Using UPET with PET-MAD-S 1.6+D3(BJ), we computed the outward shift of the neighbours and maximum shift of a host atom of 15 point defects in crystals that contain sulfur, and the table reports the results.

```
crystal      crystal structure                                                                                defect  mean outward shift of neighbours (Å)  max. shift of a host atom (Å)
TiSn2Se3S3                P3m1                                            Se vacancy (site 1 of 3), cell of 35 atoms                                 0.002                          0.626
SrBiS2F                      –                                                    F vacancy, sheet, cell of 19 atoms                                 0.167                          0.336
Ga7InSe7S                 P3m1                                            Se vacancy (site 1 of 7), cell of 47 atoms                                −0.318                          0.322
Zr2SeS3                   P3m1                                             S vacancy (site 3 of 3), cell of 53 atoms                                 0.294                          0.295
Ga4Se3S                   P3m1  Se vacancy (site 2 of 3), −2.4% biaxial strain in the (0001) plane, cell of 31 atoms                                −0.262                          0.278
Mg3Zn2S5                I4/mmm                                   S vacancy (next to 4 Mg and 2 Zn), cell of 49 atoms                                 0.229                          0.242
SiGeS2O2                    C2                                     Si-on-Ge antisite (next to 4 O), cell of 24 atoms                                −0.126                          0.205
Mo4Te2Se3S3                 Pm                                            Se vacancy (site 1 of 3), cell of 23 atoms                                 0.048                          0.129
SnS2                         –                                             S-on-Sn antisite, sheet, cell of 36 atoms                                −0.119                          0.126
WSeS                     P-3m1                                             S vacancy (site 2 of 2), cell of 35 atoms                                 0.087                          0.108
MgSc2S4                 spinel                                                   Sc-on-Mg antisite, cell of 28 atoms                                 0.004                          0.044
WMoSe2S2                  P3m1                                            Se vacancy (site 2 of 4), cell of 35 atoms                                 0.039                          0.044
WMo3Se4S4                   Pm                                      Se-on-S antisite (site 2 of 4), cell of 24 atoms                                 0.031                          0.038
W2SeS3                    P3m1                                                          Se vacancy, cell of 23 atoms                                 0.006                          0.028
HfSeS                     P3m1            S-on-Se antisite, +1% biaxial strain in the (0001) plane, cell of 27 atoms                                −0.019                          0.022
```

No systematic connection between the outward shift of the neighbours and the maximum shift of a host atom is apparent in these results.